We collect here the density of states near the Fermi level and work function of 8 sheets that contain sulfur. Each value was computed with PBEsol using VASP. The crystal structures were relaxed beforehand with PBE+D3(BJ).

| crystal | form | DOS within 0.2 eV of the Fermi level (states/eV per atom) | work function (eV) |
|---|---|---|---|
| TaS2 | 3 layers | 0.5 | 5.1 |
| ZrHfTaS6 | single layer | 0.3 | 5.3 |
| ReW2MoS8 | single layer | 0.5 | 4.1 |
| TiMoS4 | 2 layers | 0.6 | 6.2 |
| GeSeS | 4 layers | 0.1 | 5.7 |
| MoSnSe2S2 | 2 layers | 0.4 | 5.6 |
| NbSnSe2S2 | 3 layers | 0.4 | 5.5 |
| NbS2 | 2 layers | 0.6 | 5.4 |

Crystals that contain selenium number 3 in this table. Their mean density of states near the Fermi level is 0.3 states/eV per atom, compared with 0.5 states/eV per atom for the others. The table shows no clear relation between the density of states near the Fermi level and the work function.